# Table of outward shift of the neighbours and maximum shift of a host atom for point defects in crystals that contain palladium

The table lists outward shift of the neighbours and maximum shift of a host atom for 19 point defects in crystals that contain palladium. All values are calculated with r2SCAN in VASP.

| crystal | crystal structure | defect | mean outward shift of neighbours (Å) | max. shift of a host atom (Å) |
|---|---|---|---|---|
| Ag2PdO2 | Immm | Ag-on-Pd antisite, cell of 35 atoms | 0.2 | 0.249 |
| PdSnS | Pca2_1 | S-on-Pd antisite, cell of 24 atoms | 0.2 | 0.241 |
| CoNiPdSi6 | P3m1 | Pd-on-Co antisite, cell of 36 atoms | 0.1 | 0.182 |
| MgPd5P | P4/mmm | Mg-on-P antisite, cell of 28 atoms | 0.1 | 0.089 |
| NaPd3O4 | Pm-3n | Pd vacancy, cell of 31 atoms | 0.1 | 0.095 |
| Al3Pd2 | P-3m1 | Al-on-Pd antisite, cell of 30 atoms | 0.1 | 0.175 |
| PdPtSi | half-Heusler | Si-on-Pt antisite, cell of 24 atoms | 0.0 | 0.037 |
| Ni3PdRu4Si4 | Pm | Ru vacancy (site 1 of 4), cell of 23 atoms | 0.0 | 0.260 |
| Lu2Pd2Pb | P4/mbm | Lu vacancy, cell of 29 atoms | 0.0 | 0.141 |
| AuPd3 | Cu3Au type | Pd vacancy, cell of 31 atoms | 0.0 | 0.062 |
| Pd | fcc | Pd vacancy, cell of 26 atoms | 0.0 | 0.044 |
| LiPd7 | Fm-3m | Pd vacancy (next to 2 Li and 10 Pd), cell of 31 atoms | 0.0 | 0.054 |
| LuPd3 | Cu3Au type | Pd-on-Lu antisite, cell of 32 atoms | 0.0 | 0.049 |
| AuPd | R-3m | Au vacancy, cell of 31 atoms | −0.1 | 0.076 |
| Pd6Si2Ge | P-62m | Pd vacancy (4-fold site), cell of 26 atoms | −0.1 | 0.340 |
| PdF3 | R-3c | F vacancy, cell of 31 atoms | −0.1 | 0.138 |
| LaPd3 | Cu3Au type | La vacancy, cell of 31 atoms | −0.1 | 0.104 |
| Li2CdPd | Heusler | Li vacancy, cell of 31 atoms | −0.2 | 0.447 |
| Na2PdC2 | P-3m1 | C vacancy, cell of 29 atoms | −0.8 | 0.840 |

Here, knowing outward shift of the neighbours says little about maximum shift of a host atom. Maximum shift of a host atom is largest for the C vacancy in Na2PdC2 (0.840 Å) and smallest for the Si-on-Pt antisite in PdPtSi (0.037 Å).